Below are calculated volume per atom and density for 12 crystals that contain cerium. The calculations used CHGNet 0.3.0 and ran in the chgnet package. No calculation went into the mean atomic mass. The formula determines it.

| crystal | structure | volume per atom (Å³) | density (g/cm³) | mean atomic mass (u) |
|---|---|---|---|---|
| SrCeO3 | P3m1 | 15.811 | 5.79 | 55.15 |
| CeO2 | rutile | 15.975 | 5.96 | 57.37 |
| Ce2YScO6 | P3m1 | 14.036 | 6.03 | 51.01 |
| BaCeO3 | cubic perovskite | 17.872 | 6.05 | 65.09 |
| CeSi | Pnma | 22.934 | 6.09 | 84.10 |
| CeAsS | P4/nmm | 21.868 | 6.25 | 82.37 |
| Ba2CeCu3O7 | Pmmm | 13.981 | 6.55 | 55.19 |
| Ce2ZrO6 | I4/mmm | 12.823 | 6.73 | 51.94 |
| CeTe | rock salt | 32.149 | 6.91 | 133.86 |
| CeCoSi | P4/nmm | 18.106 | 6.94 | 75.71 |
| CeO2 | fluorite | 13.609 | 7.00 | 57.37 |
| CeRuPO | P4/nmm | 16.028 | 7.46 | 72.04 |

CeTe has the largest volume per atom in the table, at 32.149 Å³. Ce2ZrO6 has the smallest, at 12.823 Å³. Crystals with a larger volume per atom mostly have a higher mean atomic mass as well. The rule is not strict, though. Not every crystal fits. SrCeO3 has a larger volume per atom than CeO2 (fluorite), 15.811 Å³ against 13.609 Å³. Yet its mean atomic mass is lower, 55.15 u against 57.37 u. 8 crystals in the table contain oxygen. Their mean volume per atom is 15.017 Å³. For the rest, it is 23.764 Å³. Not every crystal here may be possible to make. Calculations of this kind cannot settle that, and some of these crystals exist only on paper.